Density, formation energy and volume per atom for a set of crystals of two elements

We calculated the density, formation energy and volume per atom of 10 crystals of two elements with PET-MAD-S 1.6 in UPET and give the results in the table. Mean atomic masses are given for comparison. They follow from the formula and are not an output of the calculations.

| crystal | structure | mean atomic mass (u) | density (g/cm³) | formation energy (eV/atom) | volume per atom (Å³) |
|---|---|---|---|---|---|
| SrAl4 | I4/mmm | 39 | 2.93 | -0.26 | 22.19 |
| SrCl2 | fluorite | 53 | 3.08 | -2.88 | 28.44 |
| Si5C7 | P1 | 19 | 3.34 | 0.80 | 9.30 |
| GeS | wurtzite | 52 | 3.52 | -0.05 | 24.69 |
| SiSn7 | P3m1 | 107 | 5.34 | 0.08 | 33.41 |
| GeSn | Pmna | 96 | 5.50 | 0.07 | 28.90 |
| LaTe | rock salt | 133 | 6.60 | -1.85 | 33.55 |
| Ga2Pd | I4/mcm | 82 | 8.43 | -0.40 | 16.14 |
| In4Ag3 | Amm2 | 112 | 8.60 | 0.00 | 21.59 |
| PdBi | P2_1/c | 158 | 12.18 | -0.27 | 21.50 |

Knowing the mean atomic mass of a crystal in this set says little about its formation energy. The mean atomic mass is almost equal for SrCl2 (53 u) and GeS (52 u), but the formation energy is -2.88 eV/atom for the first and -0.05 eV/atom for the second.